All 6 point defects in crystals that contain tungsten in the table were run with PBEsol in GPAW, and the columns give defect formation energy and maximum shift of a host atom.

```
crystal    crystal structure                                            defect  defect formation energy (eV)  max. shift of a host atom (Å)
WSiGe                   I4mm               Si-on-Ge antisite, cell of 27 atoms                        −0.620                           0.03
WGe2                  I4/mmm                  H interstitial, cell of 28 atoms                         1.013                           0.17
Ag2WGeSe6                 R3  W-on-Ag antisite (site 1 of 2), cell of 30 atoms                         0.428                           0.32
WMoSi4                P4/mmm               Si-on-Mo antisite, cell of 24 atoms                         5.250                           0.03
W2MoS6                     –         S-on-Mo antisite, sheet, cell of 36 atoms                         6.168                           0.10
RbW2O6                 Fm-3m                      Rb vacancy, cell of 35 atoms                         2.211                           0.03
```

Of all entries, the S-on-Mo antisite in W2MoS6 shows the highest defect formation energy, 6.168 eV, and the Si-on-Ge antisite in WSiGe the lowest, −0.620 eV. No clear trend links defect formation energy to maximum shift of a host atom in this set. Splitting the table, the 3 crystals that contain germanium average 0.274 eV in defect formation energy, and the others 4.543 eV.